Band gaps of crystals of space group Pm

The values below are calculated, not measured. They give the band gaps of 6 crystals of space group Pm, from LDA runs in ABINIT. The crystal structures were relaxed beforehand with PBE. The mean atomic mass is not a calculated result. It follows from the formula.

| crystal | band gap (eV) | mean atomic mass (u) |
|---|---|---|
| Hf5GeN8 | 1.21 | 76.94 |
| SrPbS2O6 | 3.46 | 45.49 |
| In4Sb2AsP | 0.00 | 101.09 |
| Si5GeN8 | 3.85 | 23.22 |
| ScAl2InN4 | 2.11 | 33.72 |
| Ga4Sb2AsP | 0.00 | 78.54 |

As a rule, the band gap is smaller where the mean atomic mass is higher. The rule does not always hold. Among the departures from this tendency is SrPbS2O6. Its mean atomic mass of 45.49 u exceeds the 33.72 u of ScAl2InN4, whereas its band gap (3.46 eV) is larger than the 2.11 eV found for ScAl2InN4.